The table lists minimum direct gap and ionisation energy for 12 films with (001) faces, calculated with PBE in Quantum ESPRESSO. Prior to these runs, each structure was relaxed with PBEsol.

```
crystal	crystal structure	film	minimum direct gap (eV)	ionisation energy (eV)
LuN(001)	rock salt	11.7 Å	0.2	3.3
PbS(001)	rock salt	8.9 Å	0.9	4.4
Si(001)	diamond	10.9 Å, H-capped	1.2	5.0
Ge(001)	diamond	8.5 Å, H-capped	1.2	4.8
CdS(001)	rock salt	10.8 Å	1.6	5.1
ZrO2(001)	rutile	4.8 Å	2.6	4.7
BaH2(001)	Pnma	15.5 Å	2.7	3.7
ZrHfO4(001)	–	7 Å, O at the surface	3.8	5.8
LiAlO2(001)	P4_12_12	7.8 Å	3.8	6.3
CsCl(001)	rock salt	10.4 Å	4.7	5.8
NaCl(001)	rock salt	14.0 Å	5.1	6.7
LiCl(001)	rock salt	7.7 Å	5.9	7.0
```

Broadly, a crystal with a larger minimum direct gap also has a higher ionisation energy. An exception: BaH2(001) has the larger minimum direct gap (2.7 eV against 1.2 eV for Si(001)) but a lower ionisation energy (3.7 eV against 5.0 eV).

Of all entries, LiCl(001) has the highest ionisation energy, at 7.0 eV, and LuN(001) the lowest, at 3.3 eV. Crystals that contain chlorine (3 in all) average 6.5 eV in ionisation energy, against 4.8 eV for the remaining ones.